Calculated values of minimum direct gap and elastic constant C12 are given below for 9 crystals of three elements. All were obtained with r2SCAN in the unnamed code.

```
crystal          structure  minimum direct gap (eV)  C12 (GPa)
ScIn3C3           P6_3/mmc                     0.62     114.69
GaIn6P7                 R3                     1.16      46.17
Li2HfF6              P-31m                     8.41      32.88
BaTiO3                 R3m                     3.26      72.51
Ga2In5N7               R3m                     0.17     102.67
Li2ZrF6              P-31m                     7.57      33.16
KLuTe2                R-3m                     2.72      16.54
BaTiO3    cubic perovskite                     2.28     113.71
Si4SnC5               P3m1                     2.70      94.96
```

Crystals with a higher elastic constant C12 tend to have a smaller minimum direct gap, though not without exceptions. One departure from this is found for Li2ZrF6 compared with KLuTe2. The elastic constant C12 is higher for Li2ZrF6 (33.16 GPa against 16.54 GPa), but the minimum direct gap is larger (7.57 eV against 2.72 eV). Of the crystals listed, ScIn3C3 has the highest elastic constant C12, at 114.69 GPa, and KLuTe2 the lowest, at 16.54 GPa.